## Calculated surface energy and mean nearest-neighbour distance of films with (100) faces

This table holds calculated values for 11 films with (100) faces. It gives their surface energy and mean nearest-neighbour distance. PBE in Quantum ESPRESSO was used.

```json
[
  {"crystal": "TiSi2(100)", "crystal structure": "Fddd", "film": "6.0 Å", "surface energy (J/m²)": 2.112, "mean nearest-neighbour distance (Å)": 2.49},
  {"crystal": "ZrBrCl(100)", "crystal structure": "P4/nmm", "film": "4.6 Å", "surface energy (J/m²)": -0.133, "mean nearest-neighbour distance (Å)": 2.52},
  {"crystal": "ZrHfSi4(100)", "crystal structure": "Pmma", "film": "3.7 Å", "surface energy (J/m²)": 1.564, "mean nearest-neighbour distance (Å)": 2.50},
  {"crystal": "Sr2CuO3(100)", "crystal structure": "Immm", "film": "5.3 Å", "surface energy (J/m²)": 1.480, "mean nearest-neighbour distance (Å)": 2.08},
  {"crystal": "InCu3O2(100)", "crystal structure": "P2", "film": "9.1 Å", "surface energy (J/m²)": 0.404, "mean nearest-neighbour distance (Å)": 1.93},
  {"crystal": "WMo(100)", "crystal structure": "Cmmm", "film": "7.9 Å", "surface energy (J/m²)": 3.690, "mean nearest-neighbour distance (Å)": 2.66},
  {"crystal": "Zr4TiC5(100)", "crystal structure": "C2/m", "film": "4.7 Å", "surface energy (J/m²)": 3.759, "mean nearest-neighbour distance (Å)": 2.13},
  {"crystal": "TiNbB2(100)", "crystal structure": "Pmn2_1", "film": "7.7 Å", "surface energy (J/m²)": 3.251, "mean nearest-neighbour distance (Å)": 2.05},
  {"crystal": "AlNiCu(100)", "crystal structure": "I4mm", "film": "7.4 Å", "surface energy (J/m²)": 1.844, "mean nearest-neighbour distance (Å)": 2.46},
  {"crystal": "LaAl3Au(100)", "crystal structure": "I4mm", "film": "6.6 Å", "surface energy (J/m²)": 1.208, "mean nearest-neighbour distance (Å)": 2.72},
  {"crystal": "BaCuRuAs2(100)", "crystal structure": "I-4m2", "film": "4.1 Å", "surface energy (J/m²)": 0.676, "mean nearest-neighbour distance (Å)": 2.52}
]
```

In this table, the surface energy does not follow the mean nearest-neighbour distance in any clear way. Among the crystals, 3 contain titanium. On average, their surface energy is 3.041 J/m². The remaining crystals average 1.342 J/m².